# Computed static permittivity, band gap and minimum optical phonon frequency in crystals that contain oxygen

We calculated the static permittivity, band gap and minimum optical phonon frequency of 6 crystals that contain oxygen with PBEsol in the unnamed code and give the results in the table. The mean atomic mass needs no calculation of the crystal. It is fixed by the chemical formula.

```
crystal           structure  static relative permittivity  band gap (eV)  min. optical phonon at Γ (cm⁻¹)  mean atomic mass (u)
TiSiO4                F-43m                           4.9            4.1                            28.43                  23.3
BaZrO3     cubic perovskite                          74.6            3.2                            88.59                  55.3
Ba2SrO3                Cmcm                          22.0            2.6                            87.02                  68.4
Na3VO4                I-42m                           5.4            3.9                           133.02                  23.0
Ti2SiGeO8             I-4m2                          30.2            2.8                           121.70                  27.0
HfTiO4                F-43m                           5.0            4.1                            45.26                  48.4
```

In most cases a crystal whose band gap is larger than another's has a static permittivity that is lower. BaZrO3 and Ba2SrO3 go the other way. Although the band gap of BaZrO3 is larger (3.2 eV versus 2.6 eV), its static permittivity of 74.6 is higher than the 22.0 found for Ba2SrO3.